The entries of the following table give the outward shift of the neighbours, maximum gap near the Fermi level and defect formation energy of 11 point defects in crystals that contain magnesium, as computed with r2SCAN in the unnamed plane-wave code.

| crystal | crystal structure | defect | mean outward shift of neighbours (Å) | max. gap near the Fermi level (eV) | defect formation energy (eV) |
|---|---|---|---|---|---|
| MgAg2GeTe4 | I-42m | Mg-on-Ag antisite, cell of 32 atoms | 0.02 | 0.57 | −1.249 |
| MgZn6Te2Se5 | R3m | Se vacancy (site 3 of 5), cell of 41 atoms | −0.27 | 0.87 | 4.071 |
| Mg6NiO8 | Fm-3m | Ni-on-Mg antisite, cell of 30 atoms | 0.00 | 1.17 | 3.617 |
| Mg2ZrTiS6 | R3 | Mg-on-Zr antisite, cell of 40 atoms | 0.02 | 1.33 | 4.341 |
| Mg2Zn3O5 | R3m | Zn vacancy (site 2 of 3), cell of 29 atoms | 0.22 | 1.88 | 6.138 |
| MgIn2S4 | spinel | In-on-Mg antisite, cell of 28 atoms | 0.03 | 1.94 | 2.695 |
| MgZnCd2S4 | Pm | S vacancy (next to 3 Cd and 1 Mg), cell of 31 atoms | −0.14 | 2.55 | 2.638 |
| MgZnO2 | C2/m | Zn vacancy (site 1 of 2), cell of 23 atoms | 0.11 | 3.04 | 4.967 |
| MgTiO3 | – | Mg-on-Ti antisite, sheet, cell of 30 atoms | 0.10 | 3.18 | 7.169 |
| Mg2Al3GaO8 | R-3m | Ga-on-Mg antisite, cell of 28 atoms | 0.03 | 4.29 | 4.701 |
| RbMgF3 | cubic perovskite | Rb vacancy, cell of 39 atoms | 0.04 | 8.25 | 7.338 |

- Of the crystals listed, the Zn vacancy in Mg2Zn3O5 has the largest outward shift of the neighbours (0.22 Å), while the smallest outward shift of the neighbours belongs to the Se vacancy in MgZn6Te2Se5 (−0.27 Å).
- In these crystals, a larger outward shift of the neighbours generally goes along with a higher defect formation energy.
- A counterexample is provided by the Mg-on-Ag antisite in MgAg2GeTe4, whose outward shift of the neighbours of 0.02 Å is larger than the −0.27 Å of the Se vacancy in MgZn6Te2Se5, while its defect formation energy of −1.249 eV is lower than that of the Se vacancy in MgZn6Te2Se5, which is 4.071 eV.
- For the 5 crystals that contain oxygen, the outward shift of the neighbours averages 0.09 Å. The remaining entries average −0.05 Å.

The defects are neutral, and their energies refer to atoms exchanged with the pure elements.